Elastic constant C33, density and mean nearest-neighbour distance for crystals of space group I4/mmm

Listed: elastic constant C33, density and mean nearest-neighbour distance of 7 crystals of space group I4/mmm. All values were calculated with LDA in the unnamed plane-wave code. With LDA, volumes are usually slightly underestimated, and the densities are correspondingly slightly too high.

| crystal | C33 (GPa) | density (g/cm³) | mean nearest-neighbour distance (Å) |
|---|---|---|---|
| Mg | 52 | 1.9 | 3.0446 |
| Mg8SiGe2Sn | 109 | 3.1 | 2.7366 |
| KNaGa3 | 50 | 3.8 | 2.7619 |
| Zn8SiGe2Sn | 77 | 6.5 | 2.5006 |
| Sb2SeO2 | 140 | 7.3 | 2.4110 |
| AlFe7 | 305 | 8.2 | 2.3735 |
| WSi2 | 576 | 10.1 | 2.5777 |

A higher elastic constant C33 tends to go with a higher density, though not in every case. Against the tendency, the density of Mg is lower than that of KNaGa3 (1.9 g/cm³ against 3.8 g/cm³), although Mg has the higher elastic constant C33 (52 GPa against 50 GPa). The highest elastic constant C33 in the table is found for WSi2 (576 GPa), the lowest for KNaGa3 (50 GPa).